Computed lattice parameter c and density of crystals of space group Pnnm

I calculated the lattice parameter c and density of 15 crystals of space group Pnnm with HSE06 in the unnamed plane-wave code, and the results are in the table below. The mean atomic mass in the table is not a result of the calculations. It follows directly from the formula.

| crystal | c (Å) | density (g/cm³) | mean atomic mass (u) |
|---|---|---|---|
| Rh2B | 3.179 | 10.24 | 72 |
| Ta2C | 3.050 | 15.10 | 125 |
| PtSn2 | 3.524 | 10.30 | 144 |
| PtGe2 | 2.919 | 10.75 | 113 |
| Nb2C | 3.056 | 7.93 | 66 |
| Mo2C | 2.999 | 9.29 | 68 |
| Bi2SO2 | 3.833 | 8.95 | 96 |
| Zr2CN | 3.218 | 6.98 | 52 |
| W2C | 3.011 | 17.09 | 127 |
| InSe | 4.127 | 5.72 | 97 |
| Pt2B | 3.238 | 17.14 | 134 |
| InS | 3.957 | 4.80 | 73 |
| PtSi2 | 2.785 | 8.83 | 84 |
| Ti2CN | 2.960 | 5.22 | 30 |
| Hf2CN | 3.189 | 13.17 | 96 |

Of all the crystals here, InSe has the largest lattice parameter c (4.127 Å), while PtSi2 has the smallest (2.785 Å). Comparing the lattice parameter c with the mean atomic mass, there is no clear relation between them for this set of crystals. If you separate the 7 crystals that contain carbon from the others, the mean lattice parameter c comes to 3.069 Å for them and 3.445 Å for the rest. No uniform trend of the lattice parameter c accompanies the steps down the group in Ti2CN 2.960 Å, Zr2CN 3.218 Å, Hf2CN 3.189 Å.